# Volume per atom and density computed for crystals of space group C2/m

8 crystals of space group C2/m were calculated with HSE06+D3 in VASP. The table gives their volume per atom and density. The column of mean atomic mass was taken from the formulas, not computed.

```
crystal   volume per atom (Å³)  density (g/cm³)  mean atomic mass (u)
C11F7                     12.7             1.93                    15
WSeS                      19.2             8.51                    98
ZrTiS4                    21.3             3.47                    45
BiS2                      24.1             6.27                    91
Bi2TeSeS                  29.9             7.29                   131
Sb2Te2Se                  30.5             6.28                   116
Al2Te5                    33.0             4.98                    99
AlSbI6                    46.2             4.09                   114
```

Of all entries, AlSbI6 reaches the largest volume per atom (46.2 Å³), while C11F7 has the smallest (12.7 Å³). As a rule, the entries with higher mean atomic masses also show larger volumes per atom. Bi2TeSeS and Al2Te5 go against this: Bi2TeSeS has the higher mean atomic mass (131 u against 99 u), yet its volume per atom is smaller, 29.9 Å³ against 33.0 Å³.